## Crystals that contain bromine: computed minimum direct gaps

We look at 8 crystals that contain bromine in this table. The minimum direct gaps were calculated with HSE06@PBE, using GPAW 26.7.0. We did not relax the structures with the same method. That step was done with PBE. Mean atomic mass comes straight from the chemical formula, not from the calculations.

| crystal | structure | minimum direct gap (eV) | mean atomic mass (u) |
|---|---|---|---|
| Ag2BrCl | Imma | 1.96 | 83 |
| MoTeBr | F-43m | 1.22 | 101 |
| BaPbAsBr | Pmm2 | 1.61 | 125 |
| LiBr | wurtzite | 5.97 | 43 |
| NaLiBrCl | R3m | 5.59 | 36 |
| Cs3Sb2Br9 | P-3m1 | 2.60 | 97 |
| Cs4NbInBr12 | R-3m | 2.05 | 94 |
| Cs2CaZnBr6 | Fm-3m | 3.66 | 85 |

- Crystals with a higher mean atomic mass tend to have a smaller minimum direct gap.
- The tendency does not always hold. For Cs3Sb2Br9 the mean atomic mass is 97 u, for Ag2BrCl it is 83 u. The minimum direct gap of Cs3Sb2Br9 is 2.60 eV, which is larger than the 1.96 eV of Ag2BrCl.
- Of all crystals here, LiBr has the largest minimum direct gap: 5.97 eV. MoTeBr has the smallest minimum direct gap: 1.22 eV.

Some of these crystals exist only on paper. Calculations of this kind cannot show which of them can be made.